## Table of band gap, mean nearest-neighbour distance and surface energy for films that contain selenium

All values in the table were calculated with PBEsol using the unnamed code. They cover the band gap, mean nearest-neighbour distance and surface energy of 10 films that contain selenium.

| crystal | crystal structure | film | band gap (eV) | mean nearest-neighbour distance (Å) | surface energy (J/m²) |
|---|---|---|---|---|---|
| Zn2BeSe2S(11-20) | P3m1 | 9.5 Å | 2.239 | 2.24 | 0.303 |
| Zn2SeS(11-20) | P3m1 | 7.8 Å | 2.423 | 2.30 | 0.388 |
| Zn5TeSe2S2(010) | Imm2 | 8.0 Å | 1.526 | 2.36 | 0.393 |
| Zn4SeS3(11-20) | P3m1 | 5.7 Å | 2.660 | 2.28 | 0.467 |
| Ga2HgSe2(010) | C2/m | 5.6 Å | 0.737 | 2.52 | 0.534 |
| SnPb2Se3(100) | Immm | 6.4 Å | 0.000 | 2.88 | 0.553 |
| NiSbSe(001) | P2_13 | 9.0 Å | 0.000 | 2.41 | 0.619 |
| PtTeSe(10-10) | P-3m1 | 13.6 Å | 0.000 | 2.57 | 0.728 |
| FeAsSe(010) | P2_1/c | 11.6 Å | 0.000 | 2.28 | 1.322 |
| FeSe2(100) | Pnnm | 16.5 Å | 0.000 | 2.29 | 1.786 |

Band gap and surface energy mostly move in opposite directions in this set. Zn4SeS3(11-20) and Zn2BeSe2S(11-20) do not follow this: Zn4SeS3(11-20) has the larger band gap (2.660 eV against 2.239 eV), but its surface energy is higher (0.467 J/m² against 0.303 J/m²). The mean surface energy is 0.388 J/m² for the 4 crystals that contain sulfur and 0.924 J/m² for all others.